Calculated band gap and shear modulus for crystals of space group Pm that contain arsenic

The following table covers 16 crystals of space group Pm that contain arsenic and gives their band gap and shear modulus as calculated with PBEsol in the unnamed plane-wave code.

| crystal | band gap (eV) | shear modulus (GPa) |
|---|---|---|
| In6Sb3As2P | 0.0 | 22.79 |
| BiSbAs2O8 | 3.2 | 26.38 |
| Al2In2BiAs3 | 0.0 | 27.83 |
| Al3InSb3As | 0.2 | 28.03 |
| SbAs3 | 0.0 | 29.55 |
| GaIn3As2P2 | 0.0 | 31.03 |
| GaIn3AsP3 | 0.2 | 33.88 |
| Al4Ga2Sb3As3 | 0.4 | 34.05 |
| Ga6Sb3As2P | 0.0 | 35.04 |
| GaInAsP | 0.3 | 36.17 |
| Al4As3P | 1.6 | 39.67 |
| AlGa5As3P2N | 0.0 | 45.70 |
| Al2Ga4As3P3 | 1.2 | 45.90 |
| AlGa5As3PN2 | 0.0 | 46.70 |
| AlGa5As3N3 | 0.0 | 51.40 |
| TaNbMo2As8 | 0.0 | 92.04 |

These results do not tie the band gap to the shear modulus in any consistent way.